**Table of longitudinal speed of sound and Poisson's ratio for crystals that contain aluminium**

This table gives 8 crystals that contain aluminium with their longitudinal speed of sound and Poisson's ratio, calculated in the unnamed plane-wave code with PBE.

```
crystal        structure  longitudinal speed of sound (km/s)  Poisson's ratio
La2ScAlO6             R3                               5.863            0.326
Al2CdS4           spinel                               5.959            0.314
AlGa3In4O12           R3                               6.264            0.303
AlInBiAs              Pm                               3.558            0.284
TaAlPb2O6          Fm-3m                               5.491            0.280
AlIn2AsP2           P3m1                               4.948            0.275
ScAl2InO6             R3                               7.757            0.268
AlGa2In3As3P3       P31m                               4.680            0.263
```

No clear relation between Poisson's ratio and longitudinal speed of sound shows in this table. Poisson's ratio spans from 0.263 for AlGa2In3As3P3 to 0.326 for La2ScAlO6. Mean Poisson's ratio: 0.279 for the 5 crystals that contain indium, 0.307 for the others.